# Results for crystals that contain copper: maximum zone-centre phonon frequency without LO shift, elastic constant C33 and shear modulus

The table lists the maximum zone-centre phonon frequency without LO shift, elastic constant C33 and shear modulus of 10 crystals that contain copper, which I calculated with SevenNet-0 in SevenNet.

```
crystal	max. phonon at Γ, no LO shift (cm⁻¹)	C33 (GPa)	shear modulus (GPa)
Cu4Ag5 (I4/mmm)	183.64	126	24.68
Ti2Cu3Ag (P3m1)	243.57	131	10.44
ZnCuO2 (P-4m2)	451.37	144	22.49
ThCu2H2 (P6/mmm)	1045.26	159	32.77
CaLa2Cu2O6 (I4/mmm)	599.05	201	42.36
Co3Cu (R-3m)	211.12	232	42.70
Al2NiCu (P3m1)	385.13	234	36.42
Co5Cu3 (R-3m)	264.27	257	50.78
CoCuW8Si2 (P422)	466.11	345	64.02
Ni2Cu2N (P4/mmm)	718.79	353	52.72
```

The elastic constant C33 and the shear modulus tend to go together: a higher elastic constant C33 mostly comes with a higher shear modulus. This does not hold for Ti2Cu3Ag and Cu4Ag5. With 131 GPa against 126 GPa, Ti2Cu3Ag has the higher elastic constant C33, yet its shear modulus is lower: 10.44 GPa against 24.68 GPa. Averaged over the 3 crystals that contain cobalt, the elastic constant C33 is 278 GPa, against 193 GPa for the rest. At the top of the range in elastic constant C33 is Ni2Cu2N with 353 GPa, at the bottom Cu4Ag5 with 126 GPa.